Computed distance to the site's neighbours and substitution energy for nitrogen-doped crystals that contain oxygen

Below are 10 nitrogen-doped crystals that contain oxygen with their distance to the site's neighbours and substitution energy, calculated with MACE-MPA-0 using MACE.

| crystal | crystal structure | defect | mean distance to neighbours (Å) | substitution energy (eV) |
|---|---|---|---|---|
| BaTi2As2O | P4/mmm | N-doped, cell of 24 atoms | 2.013 | 2.4 |
| BaRuO3 | R-3m | N-doped, cell of 30 atoms | 1.817 | 2.5 |
| RhIr3O8 | Cmmm | N-doped, cell of 24 atoms | 1.949 | 2.8 |
| PbTiO3 | Pmm2 | N-doped, +0.75% biaxial strain in the (100) plane, cell of 30 atoms | 1.962 | 4.1 |
| Ba3SnO | Pm-3m | N-doped, cell of 40 atoms | 2.694 | 4.1 |
| YTaO4 | P2_1 | N-doped, cell of 24 atoms | 2.365 | 4.3 |
| SnO2 | P4_2/mnm | N-doped, −0.8% biaxial strain in the (001) plane, cell of 24 atoms | 2.046 | 4.4 |
| Sr2HfTiO6 | I4/m | N-doped, cell of 40 atoms | 1.991 | 4.7 |
| HfGeO4 | I4_1/a | N-doped, cell of 24 atoms | 1.804 | 4.8 |
| La2MgHfO6 | P2_1/c | N-doped, cell of 40 atoms | 2.115 | 4.9 |

Of all entries, N-doped La2MgHfO6 has the highest substitution energy (4.9 eV) and N-doped BaTi2As2O the lowest substitution energy (2.4 eV). In this set, the substitution energy and the distance to the site's neighbours seem to vary independently of each other. Crystals that contain barium (3 of them) average 3.0 eV in substitution energy, against 4.3 eV for the remainder. Defect energies refer to neutral defects, with atoms exchanged with the pure elements.